The table lists 9 crystals of space group Pnnm. For each one it gives the lattice parameter b and volume per atom. All values were calculated with r2SCAN+rVV10 in VASP.

```
crystal  b (Å)  volume per atom (Å³)
WSb2      7.02                 22.71
RuSb2     6.70                 21.32
FeTe2     6.22                 20.94
RuAs2     6.19                 16.75
FeSe2     5.74                 16.30
NiAs2     5.76                 16.13
RuP2      5.89                 14.48
PbO2      5.00                 14.16
FeS2      5.39                 13.37
```

As a rule, a larger volume per atom comes with a larger lattice parameter b. There may be exceptions. The trend is not strict. For FeSe2 the volume per atom is 16.30 Å³, for RuP2 it is 14.48 Å³. So FeSe2 has the larger volume per atom. But the lattice parameter b of FeSe2 (5.74 Å) is smaller than that of RuP2 (5.89 Å). Down one group, with all else fixed: RuP2 14.48 Å³, RuAs2 16.75 Å³, RuSb2 21.32 Å³. The volume per atom increases at each step.